### Calculated formation energy, mean nearest-neighbour distance and density across crystals of four elements

Calculations with PET-OMat-S in UPET 0.3.1 supply the formation energy, mean nearest-neighbour distance and density of 9 crystals of four elements, which the following table sets side by side. One column, the mean atomic mass, stands apart: the formula determines it, not the calculations.

| crystal | mean atomic mass (u) | formation energy (eV/atom) | mean nearest-neighbour distance (Å) | density (g/cm³) |
|---|---|---|---|---|
| Al3Ga2As4P (I-4m2) | 55.11 | -0.445 | 2.4575 | 3.97 |
| CaFeCoAs2 (I-4m2) | 60.94 | -0.565 | 2.4843 | 6.05 |
| CuAgPdSn (Pm) | 99.14 | -0.174 | 2.7674 | 9.85 |
| SnPbSeS (R3m) | 109.24 | -0.490 | 2.9696 | 6.60 |
| Pd3Pt3SiGe2 (P-6) | 119.76 | -0.557 | 2.4977 | 12.84 |
| Ca2MgCuPd (Imm2) | 54.89 | -0.401 | 2.8441 | 3.96 |
| Fe3Co3NiPd2 (P31m) | 68.43 | 0.056 | 2.5126 | 9.27 |
| GeBiSbTe4 (P2) | 130.54 | -0.064 | 2.8791 | 6.30 |
| Fe6SiGeSn (P-6) | 61.61 | -0.054 | 2.4065 | 7.72 |

The density and the formation energy show no clear relation in this table. Some of these crystals exist only on paper, and calculations of this kind do not reveal which of them can be made.